Minimum direct gaps for crystals that contain indium, as calculated

For 12 crystals that contain indium, the table gives the minimum direct gaps. These are calculated values, obtained with HSE06 in VASP. The crystal structures used here had been relaxed beforehand with LDA. We include the mean atomic mass for reference. It comes from the chemical formula, not from the calculations.

| crystal | mean atomic mass (u) | minimum direct gap (eV) |
|---|---|---|
| In6Sb2As3P (Pmm2) | 99 | 0.512 |
| InAs (zinc blende) | 95 | 0.659 |
| Y3InN4 (Pm-3m) | 55 | 0.694 |
| GaInAsP (R3m) | 73 | 0.867 |
| Al2InSb2As (I-4m2) | 81 | 1.165 |
| In3AsP2 (P3m1) | 80 | 1.186 |
| InP (wurtzite) | 73 | 1.719 |
| YInN2 (P3m1) | 58 | 1.825 |
| Li5InTeN2 (P4/mmm) | 34 | 1.827 |
| ScIn3N4 (Cm) | 56 | 1.866 |
| InAlN2 (P3m1) | 42 | 2.198 |
| InGaZnO4 (R3m) | 45 | 3.099 |

Of all the crystals in the table, InGaZnO4 has the largest minimum direct gap, 3.099 eV, and In6Sb2As3P the smallest, 0.512 eV. In most of the table, the minimum direct gap falls as the mean atomic mass rises, so that a higher mean atomic mass tends to come with a smaller minimum direct gap. One exception: InP has a higher mean atomic mass than Y3InN4 (73 u against 55 u), while its minimum direct gap is larger (1.719 eV against 0.694 eV). The mean atomic mass hardly differs between Y3InN4 (55 u) and ScIn3N4 (56 u). Their minimum direct gaps, however, are quite different, 0.694 eV against 1.866 eV. Splitting the table in two, we find a mean minimum direct gap of 0.878 eV for the 5 crystals that contain arsenic and of 1.890 eV for the rest.